## Crystals that contain calcium: computed band gap and density

Each row is one of 15 crystals that contain calcium. The columns hold the band gap and density. We calculated them in VASP 6.6.1 with PBE.

```
crystal     structure  band gap (eV)  density (g/cm³)
CaMgPt6O8        Pm-3            0.0            11.48
CaLaBi2O6       Fm-3m            0.0             6.74
CaEuHfTiO6      F-43m            0.0             6.62
Ca2HfSnO6        I4/m            4.0             6.01
CaMn2Ge2       I4/mmm            0.0             5.58
CaZnFe4O8         R3m            0.0             4.80
CaMnN2       P6_3/mmc            0.0             4.68
CaTiCuO4         I4mm            0.0             4.57
CaTiO3         I4/mcm            2.3             3.93
CaAl8CdCo2       Cmmm            0.0             3.72
Ca5ZnO6          P2/m            3.1             3.71
Ca4NbBiS8        C2/m            0.0             3.34
Ca3MgF8         Pm-3m            6.4             3.14
Ca4NbSbS8        C2/m            0.0             3.01
CaS3             Pmm2            0.0             2.58
```

CaMgPt6O8 has the highest density in the table, at 11.48 g/cm³. CaS3 has the lowest density, at 2.58 g/cm³. Knowing the band gap of a crystal in this table does not tell you much about its density. Among the crystals that contain sulfur, 3 in all, the mean density is 2.98 g/cm³. Among the others it is 5.42 g/cm³.

Band gaps from PBE are usually smaller than measured ones.